## Density, formation energy and volume per atom for crystals of space group P6_3mc that contain tin

Calculated values of density, formation energy and volume per atom are reported here for 13 crystals of space group P6_3mc that contain tin. They were obtained with VASP 6.6.1 at the PBEsol level.

```json
[
  {"crystal": "RbSnAs", "density (g/cm³)": 4.71, "formation energy (eV/atom)": -0.3786, "volume per atom (Å³)": 32.822},
  {"crystal": "Sr2AlInSn2", "density (g/cm³)": 5.29, "formation energy (eV/atom)": -0.5089, "volume per atom (Å³)": 29.035},
  {"crystal": "Sr2Li2AlSn", "density (g/cm³)": 3.37, "formation energy (eV/atom)": -0.3240, "volume per atom (Å³)": 27.537},
  {"crystal": "TiSnO4", "density (g/cm³)": 2.40, "formation energy (eV/atom)": -2.1837, "volume per atom (Å³)": 26.568},
  {"crystal": "LaAuSn", "density (g/cm³)": 9.98, "formation energy (eV/atom)": -0.9037, "volume per atom (Å³)": 25.208},
  {"crystal": "SmAuSn", "density (g/cm³)": 10.75, "formation energy (eV/atom)": -0.7935, "volume per atom (Å³)": 23.991},
  {"crystal": "DyAuSn", "density (g/cm³)": 11.53, "formation energy (eV/atom)": -0.8746, "volume per atom (Å³)": 22.953},
  {"crystal": "YAgSn", "density (g/cm³)": 7.62, "formation energy (eV/atom)": -0.6804, "volume per atom (Å³)": 22.913},
  {"crystal": "YAuSn", "density (g/cm³)": 9.84, "formation energy (eV/atom)": -0.9035, "volume per atom (Å³)": 22.770},
  {"crystal": "GeSn3C2", "density (g/cm³)": 6.41, "formation energy (eV/atom)": 0.7304, "volume per atom (Å³)": 19.544},
  {"crystal": "MgSn4O5", "density (g/cm³)": 5.40, "formation energy (eV/atom)": -1.3076, "volume per atom (Å³)": 17.822},
  {"crystal": "TaSnC2", "density (g/cm³)": 8.90, "formation energy (eV/atom)": 0.5328, "volume per atom (Å³)": 15.104},
  {"crystal": "LiSnN", "density (g/cm³)": 5.19, "formation energy (eV/atom)": -0.2938, "volume per atom (Å³)": 14.887}
]
```

GeSn3C2 shows the highest formation energy of all entries, 0.7304 eV/atom. At the other end of the range lies TiSnO4, with -2.1837 eV/atom. For the crystals considered here, knowing the formation energy gives little indication of the volume per atom.